For 12 crystals of four elements, the table gives the band gaps. These are calculated values, obtained with SG4 in VASP. All calculations start from structures relaxed with r2SCAN. Unlike the other columns, the mean atomic mass is taken from the formula rather than calculated.

```
crystal	band gap (eV)	mean atomic mass (u)
Mg2TiSnO6 (R3)	3.19	31
Sr4TiSnO8 (C2/m)	3.20	46
ScIn2Cu3O6 (C2/m)	1.07	47
GaIn2Cu3O6 (C2/m)	0.46	49
AlGa2Ag3S6 (P31c)	1.09	57
HfGeN2O (Cc)	3.52	59
Ba3AsPS8 (P3m1)	1.35	60
Co2NiCuSn4 (C2/m)	0.00	89
NiCuPd2Sn4 (C2/m)	0.00	101
Hf4BiAsP2 (P-6m2)	0.00	132
InAu3BiSb (Cmmm)	0.00	173
InAu3BiSb (Cmme)	0.00	173
```

Taking only the 5 crystals that contain oxygen, the mean band gap is 2.29 eV. The remaining crystals average 0.35 eV. In general, crystals with a larger band gap have a lower mean atomic mass, although the relation is only approximate. Compare HfGeN2O and ScIn2Cu3O6. The band gap is larger for HfGeN2O (3.52 eV against 1.07 eV), but the mean atomic mass of HfGeN2O is higher (59 u against 47 u), contrary to the trend. A second exception is Ba3AsPS8 against GaIn2Cu3O6: Ba3AsPS8 has the larger band gap (1.35 eV against 0.46 eV), yet its mean atomic mass of 60 u is higher than the 49 u of GaIn2Cu3O6. One caution: calculations of this type do not show which of these crystals can be made, and some of them exist only on paper.